We calculated the volume per atom, maximum atomic spin moment and band gap on the k-point mesh for 18 crystals that contain aluminium with PBE+U in VASP. The results are given in the table. Gaps under 0.1 eV are given as zero. Only the mean atomic mass was independent of the calculations, being fixed by the formula of each crystal.

```
crystal               volume per atom (Å³)  mean atomic mass (u)  max. spin moment of an atom (μB)  gap on the k-point mesh (eV)
ZnCrAlO4 (Imma)                       10.3                    30                              2.94                          3.48
GdAlGa6Ag3 (R-3c)                     19.1                    84                              6.94                          0.00
AlFe2O4 (R3m)                         10.5                    29                              4.30                          0.20
Al3Fe2AgO8 (R3m)                      10.6                    31                              4.24                          0.44
CrAlCd4O7 (P6_3/mmc)                  13.9                    49                              3.09                          0.12
KVAlO4 (Cm)                           16.8                    26                              0.95                          1.82
CsCrAlO4 (Imm2)                       18.5                    39                              1.90                          2.31
LiAlNi2O4 (P4/nmm)                    11.1                    27                              1.75                          0.59
AlCoAgF6 (P321)                       12.8                    34                              2.81                          2.26
Ba2MnAlO5 (Imma)                      14.8                    49                              4.03                          0.00
VAl2O5 (I4_1/amd)                     11.5                    23                              1.00                          1.75
Gd2AlNi7P3 (I-4m2)                    14.0                    65                              6.88                          0.00
Mn4AlGaO7 (P6_3/mmc)                  12.4                    33                              4.55                          0.00
TiAlFeO5 (Cmc2_1)                     11.1                    26                              4.31                          2.21
CsAlFeF6 (Imma)                       15.5                    37                              3.79                          4.09
Sr3V2AlO9 (Cm)                        11.7                    36                              0.97                          0.78
Al3NiO6 (Pc)                           9.0                    24                              1.43                          0.00
Eu3Al4Ni4 (I-43m)                     19.4                    73                              6.73                          0.00
```

The largest volume per atom in the table belonged to Eu3Al4Ni4, at 19.4 Å³, while Al3NiO6 had the smallest volume per atom, at 9.0 Å³. As a rule, though not without exceptions, the crystals with the higher mean atomic mass were also those with the larger volume per atom. One exception was Sr3V2AlO9. Its mean atomic mass of 36 u was higher than the 26 u of KVAlO4, but its volume per atom of 11.7 Å³ was smaller than the 16.8 Å³ of KVAlO4. The 13 crystals that contain oxygen had a mean volume per atom of 12.5 Å³, against 16.2 Å³ for the rest. Whether all of these crystals can actually be made was not settled by the calculations, and some of them exist only on paper.